Crystals of space group R-3m that contain oxygen: linear thermal expansion coefficient at 300 K, lattice parameter a and elastic constant C13

We consider 11 crystals of space group R-3m that contain oxygen. Their linear thermal expansion coefficient at 300 K, lattice parameter a and elastic constant C13 were calculated with UPET 0.3.1 at the PET-OMAD-S level and are listed below.

| crystal | linear thermal expansion at 300 K (×10⁻⁶/K) | a (Å) | C13 (GPa) |
|---|---|---|---|
| Ba2CuIO2 | 13.54 | 4.314 | 26.45 |
| Ba2CuBrO2 | 12.58 | 4.280 | 29.97 |
| LaOF | 12.54 | 3.986 | 72.15 |
| SrHgO2 | 9.88 | 3.814 | 49.35 |
| KYO2 | 14.41 | 3.436 | 31.43 |
| KScO2 | 13.09 | 3.200 | 40.31 |
| CaMgO2 | 11.95 | 3.178 | 67.38 |
| GaInO2 | 8.58 | 3.003 | 47.61 |
| GaAgO2 | 9.15 | 2.986 | 77.93 |
| GaCuO2 | 7.20 | 2.971 | 102.23 |
| CoPtO2 | 5.12 | 2.809 | 174.34 |

The linear thermal expansion coefficient at 300 K ranges from 5.12 ×10⁻⁶/K for CoPtO2 to 14.41 ×10⁻⁶/K for KYO2. The elastic constant C13 and the linear thermal expansion coefficient at 300 K tend to move in opposite directions: where the elastic constant C13 is higher, the linear thermal expansion coefficient at 300 K is usually smaller. Compare LaOF with GaInO2. The elastic constant C13 is higher for LaOF (72.15 GPa, against 47.61 GPa), while the linear thermal expansion coefficient at 300 K of LaOF is larger (12.54 ×10⁻⁶/K, against 8.58 ×10⁻⁶/K). Of the crystals in the table, 3 contain gallium. Their mean linear thermal expansion coefficient at 300 K is 8.31 ×10⁻⁶/K, and that of the others 11.64 ×10⁻⁶/K.